Effective electron mass and band gap of crystals that contain indium from calculation

Using GPAW, we computed the effective electron mass and band gap of 14 crystals that contain indium at the r2SCAN level. The results are listed in the table. All calculations were performed on structures that had previously been relaxed with PBEsol. The mean atomic mass is determined by the composition and is therefore not an outcome of the calculations.

```
crystal           mean atomic mass (u)  electron mass (mₑ)  band gap (eV)
Al3InSb3As (R3m)                 79.50                0.16           0.89
GaIn5As2P4 (P1)                  76.46                0.07           0.91
AlIn2AsP2 (P3m1)                 65.58                0.10           1.18
AlInHgSe4 (I-4)                  94.04                0.15           1.42
AlGaIn4P6 (Cm)                   61.82                0.13           1.50
YScInN3 (P3m1)                   48.45                0.49           1.59
AlGa2InP4 (Pm)                   50.64                0.19           1.65
ScInN2 (P-4m2)                   46.95                0.28           1.65
AlInP2 (R3m)                     50.94                0.34           1.68
Y2InN3 (P-3m1)                   55.78                0.44           1.74
Al2GaInN4 (I-4)                  36.82                0.23           2.61
AlInO3 (R3c)                     37.96                0.31           3.10
YAl2InO6 (P-3m1)                 35.37                0.44           3.33
Li3AlGaInO6 (Cm)                 27.36                0.47           4.05
```

- The largest effective electron mass in the table belongs to YScInN3 (0.49 mₑ) and the smallest effective electron mass to GaIn5As2P4 (0.07 mₑ).
- The band gap and the effective electron mass are positively correlated: where the band gap is larger, the effective electron mass is usually larger too.
- For Al2GaInN4 and YScInN3 the trend is reversed: Al2GaInN4 has the larger band gap of the two (2.61 eV against 1.59 eV), while its effective electron mass is smaller (0.23 mₑ against 0.49 mₑ).